We used VASP with PBEsol to calculate the maximum shift of a host atom and defect formation energy of 9 point defects in crystals that contain strontium, and the table summarizes what came out.

| crystal | crystal structure | defect | max. shift of a host atom (Å) | defect formation energy (eV) |
|---|---|---|---|---|
| Sr2MnO4 | I4/mmm | Mn-on-Sr antisite, cell of 28 atoms | 0.58 | 4.74 |
| Sr2TiSnO6 | I4/m | O vacancy (6-fold site), cell of 29 atoms | 0.33 | 4.58 |
| SrTiO3 | I4/mcm | Ti-on-Sr antisite, cell of 40 atoms | 0.57 | 3.89 |
| Sr2TiNbO6 | P4/mmm | Sr vacancy, cell of 29 atoms | 0.11 | 3.53 |
| BaSrZrTiO6 | F-43m | O interstitial, cell of 31 atoms | 0.51 | 3.37 |
| SrCd2Sb2 | P-3m1 | Sb vacancy, cell of 29 atoms | 0.53 | 1.99 |
| NaSr2ClO6 | Fm-3m | O vacancy, cell of 39 atoms | 0.13 | 1.38 |
| SrAg2Ge2 | I4/mmm | Ag vacancy, cell of 24 atoms | 0.09 | 1.02 |
| Sr2Cu2SiGe | Pmm2 | Si interstitial, cell of 25 atoms | 2.69 | 0.50 |

The defect formation energy does not follow the maximum shift of a host atom in any evident way here.

The defects are neutral, and their energies are for atoms exchanged with the pure elements.